Below are the mean nearest-neighbour distance and maximum atomic spin moment for 6 crystals that contain arsenic. I computed every value with PBEsol in VASP.

| crystal | structure | mean nearest-neighbour distance (Å) | max. spin moment of an atom (μB) |
|---|---|---|---|
| Zn2CuAs2O8 | P-1 | 1.7657 | 0.6 |
| BaNi2As2O8 | R-3 | 1.8580 | 1.5 |
| Mn3Co3AsP2 | P-6 | 2.2739 | 2.7 |
| CrAs4H12ICl2 | C2/m | 1.6999 | 2.7 |
| Mn2AlAs3 | P-6m2 | 2.5164 | 2.8 |
| Mn2BiAs | P-6m2 | 2.5781 | 3.0 |

Of all rows, Mn2BiAs shows the largest mean nearest-neighbour distance, at 2.5781 Å. The smallest mean nearest-neighbour distance belongs to CrAs4H12ICl2, at 1.6999 Å. As a rough rule, a larger maximum atomic spin moment comes with a larger mean nearest-neighbour distance in these crystals. Compare CrAs4H12ICl2 and BaNi2As2O8. The maximum atomic spin moment of CrAs4H12ICl2 is larger (2.7 μB against 1.5 μB), and still its mean nearest-neighbour distance is smaller (1.6999 Å against 1.8580 Å). Not all of these crystals are known to be makeable. Calculations like these cannot settle that, and some exist only on paper.